# Crystals of space group C2/m: effective electron mass, formation energy and effective hole mass

The table lists the effective electron mass, formation energy and effective hole mass of 8 crystals of space group C2/m, as calculated with LDA in GPAW 26.7.0.

```
crystal     electron mass (mₑ)  formation energy (eV/atom)  hole mass (mₑ)
Mg3SbAs                   0.24                     -0.4985             0.2
SrCaCd4P4                 0.10                     -0.6204             0.2
CaMg2C3N6                 0.85                     -0.8887             1.0
Sc2AlIn3N6                0.57                     -0.9520             0.5
Ca2MgC3N6                 0.62                     -0.9747             0.9
Li2HF                     0.71                     -1.8093             1.4
SiGeSn2O8                 0.26                     -2.2113             1.3
Si3SnO8                   0.39                     -2.7226             1.3
```

Where the effective hole mass is larger, the formation energy is usually lower. An exception is Li2HF: its effective hole mass is larger than that of Si3SnO8 (1.4 mₑ against 1.3 mₑ), yet its formation energy is higher (-1.8093 eV/atom against -2.7226 eV/atom). The mean formation energy is -0.7873 eV/atom for the 3 crystals that contain magnesium and -1.6631 eV/atom for all others in the table.